Here we compare 11 point defects in crystals that contain silicon. For each, the table gives the outward shift of the neighbours and maximum gap near the Fermi level. These were calculated with PBE, using GPAW 26.7.0.

```
crystal,crystal structure,defect,mean outward shift of neighbours (Å),max. gap near the Fermi level (eV)
Si7Ge3,C2,"Ge-on-Si antisite (site 3 of 4), cell of 30 atoms",0.0,0.60
YTaSi2O8,I-4m2,"Si vacancy (site 1 of 2), cell of 35 atoms",-0.3,1.99
Si4GeC5,Cm,"Ge-on-C antisite (site 5 of 5), cell of 30 atoms",0.3,0.86
SiC,P6_3mc,"Si vacancy (site 2 of 2), cell of 31 atoms",0.3,0.82
SiGe3,R-3m,"Ge-on-Si antisite, cell of 32 atoms",0.0,0.20
Be2SiGeAs4,I-4,"Ge-on-Be antisite (site 2 of 2), cell of 32 atoms",0.2,0.46
Si3Ge3N8,R3,"N vacancy (next to 3 Si), cell of 27 atoms",0.0,1.63
GeSiC2,R3m,"Ge-on-C antisite (next to 1 Ge and 3 Si), cell of 28 atoms",0.3,1.25
Si2SnC3,Cm,"Sn vacancy (site 2 of 2), cell of 23 atoms",0.1,0.38
Si3Ge5,P-43m,"Si-on-Ge antisite (next to 4 Ge), cell of 32 atoms",0.0,0.36
Si2GeO6,C2,"O vacancy (site 2 of 3), cell of 35 atoms",-0.3,4.10
```

The maximum gap near the Fermi level does not follow the outward shift of the neighbours in any clear way. Neither rises nor falls with the other. The largest maximum gap near the Fermi level in the table is that of the O vacancy in Si2GeO6. The smallest is that of the Ge-on-Si antisite in SiGe3.